**A table of crystals of space group P-1 that contain oxygen with their volume per atom and band gap**

For 13 crystals of space group P-1 that contain oxygen, the table gives the volume per atom and band gap. These are calculated values, obtained with r2SCAN in VASP.

| crystal | volume per atom (Å³) | band gap (eV) |
|---|---|---|
| TiSi2GeO8 | 8.8 | 2.21 |
| Al2SiO5 | 9.2 | 6.64 |
| Si2GeSnO8 | 9.2 | 3.35 |
| ZnH2SO5 | 9.7 | 5.18 |
| ScTaO4 | 11.0 | 3.96 |
| Li3GaMo2As2O14 | 11.3 | 3.34 |
| LiV4BiO12 | 11.9 | 1.80 |
| CsP2H5O8 | 12.1 | 6.37 |
| TiNbSbO6 | 12.3 | 2.57 |
| Li2W2O7 | 12.4 | 3.93 |
| LaB2BrO4 | 14.1 | 4.05 |
| Rb4SiO4 | 20.1 | 3.24 |
| K4PbO4 | 20.9 | 2.22 |

The band gap is largest for Al2SiO5, at 6.64 eV, and smallest for LiV4BiO12, at 1.80 eV. The band gap and the volume per atom do not appear to be related in any clear way here.